# Results for crystals of space group P-4m2 that contain oxygen: density, volume per atom and maximum zone-centre phonon frequency without LO shift

For each of 7 crystals of space group P-4m2 that contain oxygen, the table gives density, volume per atom and maximum zone-centre phonon frequency without LO shift. Values are results of PBE calculations carried out with CP2K.

```
crystal  density (g/cm³)  volume per atom (Å³)  max. phonon at Γ, no LO shift (cm⁻¹)
TaAlO4             7.538                 9.984                                 747.1
NbAlO4             5.045                10.088                                 717.2
ZrGeO4             5.655                11.152                                 674.2
ScTaO4             7.503                10.693                                 670.1
YTaO4              7.981                11.577                                 653.9
LuTaO4            10.233                11.356                                 649.5
LaTaO4             8.315                12.776                                 634.4
```

TaAlO4 has the highest maximum zone-centre phonon frequency without LO shift in this set (747.1 cm⁻¹). The lowest value is that of LaTaO4 (634.4 cm⁻¹). Crystals with a larger volume per atom tend to have a lower maximum zone-centre phonon frequency without LO shift, though not in every case. A counterexample is ZrGeO4 against ScTaO4: its volume per atom is larger (11.152 Å³ against 10.693 Å³), but its maximum zone-centre phonon frequency without LO shift of 674.2 cm⁻¹ is higher than the 670.1 cm⁻¹ of ScTaO4. The maximum zone-centre phonon frequency without LO shift decreases steadily along the series ScTaO4 670.1 cm⁻¹, YTaO4 653.9 cm⁻¹, LaTaO4 634.4 cm⁻¹. Measured volumes are usually slightly smaller than those from PBE. The calculated densities are therefore slightly low.